Crystals that contain tin: degree of spin polarisation near the Fermi level, maximum atomic spin moment and density of states near the Fermi level

The table lists the degree of spin polarisation near the Fermi level, maximum atomic spin moment and density of states near the Fermi level of 6 crystals that contain tin, calculated with rSCAN in VASP. The calculations were performed on structures relaxed beforehand with PBE. Of the quantities in the table, the mean atomic mass alone is fixed by the formula and is not a calculated result.

<table>
<tr><th>crystal</th><th>degree of spin polarisation (%)</th><th>max. spin moment of an atom (μB)</th><th>mean atomic mass (u)</th><th>DOS within 0.2 eV of the Fermi level (states/eV per atom)</th></tr>
<tr><td>PrAlSn (I4_1md)</td><td>70.40</td><td>2.1</td><td>95.5</td><td>1.086</td></tr>
<tr><td>ZnCoNiSn (P4mm)</td><td>8.69</td><td>1.1</td><td>75.4</td><td>0.457</td></tr>
<tr><td>ZnFeNiSn (P4mm)</td><td>42.71</td><td>2.8</td><td>74.7</td><td>0.528</td></tr>
<tr><td>MnZnNiSn (P4mm)</td><td>30.27</td><td>3.7</td><td>74.4</td><td>0.456</td></tr>
<tr><td>Ba2VSnO6 (P4/mmm)</td><td>100.00</td><td>1.0</td><td>54.0</td><td>0.183</td></tr>
<tr><td>CuSnO3 (C2/m)</td><td>99.96</td><td>0.6</td><td>46.1</td><td>0.303</td></tr>
</table>

The density of states near the Fermi level ranges from 0.183 states/eV per atom for Ba2VSnO6 to 1.086 states/eV per atom for PrAlSn. A higher density of states near the Fermi level is, for most entries, accompanied by a higher mean atomic mass. One exception concerns ZnFeNiSn and ZnCoNiSn. The density of states near the Fermi level is higher for ZnFeNiSn (0.528 states/eV per atom) than for ZnCoNiSn (0.457 states/eV per atom), whereas the mean atomic mass is lower for ZnFeNiSn (74.7 u) than for ZnCoNiSn (75.4 u).

Whether each of these crystals can actually be made is not established by such calculations. Some are known only on paper.